The table holds calculated mean nearest-neighbour distance and maximum zone-centre phonon frequency without LO shift. It covers 11 crystals that contain sodium. The calculations used PBE in Quantum ESPRESSO.

\begin{tabular}{lrrr}
\hline
crystal & structure & mean nearest-neighbour distance (Å) & max. phonon at Γ, no LO shift (cm⁻¹) \\
\hline
NaHgSb & P6\_3/mmc & 3.06 & 129.9 \\
Na3ICl2 & P-3m1 & 2.96 & 206.0 \\
NaLiNb2Se6 & R3 & 2.51 & 269.7 \\
NaLiTa2S6 & R3 & 2.40 & 454.6 \\
Na2ZnGeO4 & C2/m & 2.07 & 567.2 \\
RbNaTiF6 & F-43m & 2.07 & 573.2 \\
NaLaTi2O6 & P4/mmm & 2.10 & 749.0 \\
RbNaHI & P4mm & 2.69 & 751.3 \\
NaO & P-62m & 1.97 & 822.9 \\
NaLiTa2O6 & R3 & 2.00 & 904.3 \\
NaHF2 & R-3m & 1.45 & 1705.8 \\
\hline
\end{tabular}

There is a negative tendency. Where the mean nearest-neighbour distance is larger, the maximum zone-centre phonon frequency without LO shift is mostly lower. Compare RbNaHI and Na2ZnGeO4. The mean nearest-neighbour distance of RbNaHI is larger: 2.69 Å against 2.07 Å. But its maximum zone-centre phonon frequency without LO shift is higher: 751.3 cm⁻¹ against 567.2 cm⁻¹. The maximum zone-centre phonon frequency without LO shift ranges from 129.9 cm⁻¹ for NaHgSb to 1705.8 cm⁻¹ for NaHF2.